Mean nearest-neighbour distance and effective hole mass of crystals that contain silicon: calculated values

The table lists the mean nearest-neighbour distance and effective hole mass of 12 crystals that contain silicon, as calculated at the PBE level with VASP. The mean atomic mass was determined from the formula of each crystal, not from the calculations.

```
crystal     structure  mean nearest-neighbour distance (Å)  mean atomic mass (u)  hole mass (mₑ)
Si5Sn3           C2/c                               2.4606                    62            0.15
CaSiGe2S5          Cm                               2.3849                    42            0.46
Si3Ge           P-3m1                               2.3836                    39            0.19
ZnSiS3            R3c                               2.2895                    38            0.66
Hf2TiSi3C6       P31m                               1.9460                    47            0.89
Si5GeC6          P31m                               1.9006                    24            0.66
Zr2HfSiO8       I-42m                               1.8995                    43            2.15
Si5C2            Imma                               1.8838                    23            0.35
BaZrSi3O9       P-6c2                               1.7518                    33            2.57
ZrSi2SnO8       I-4m2                               1.7268                    33            2.39
TiSiO4           R-3m                               1.6979                    23            1.16
TiSiO4           Fmmm                               1.6882                    23            1.54
```

The mean atomic mass and the mean nearest-neighbour distance are found to rise together in most cases. Not every pair fits. For Zr2HfSiO8 the mean atomic mass is 43 u and the mean nearest-neighbour distance is 1.8995 Å. For ZnSiS3 they are 38 u and 2.2895 Å. The mean nearest-neighbour distance of Zr2HfSiO8 is smaller, although its mean atomic mass is higher.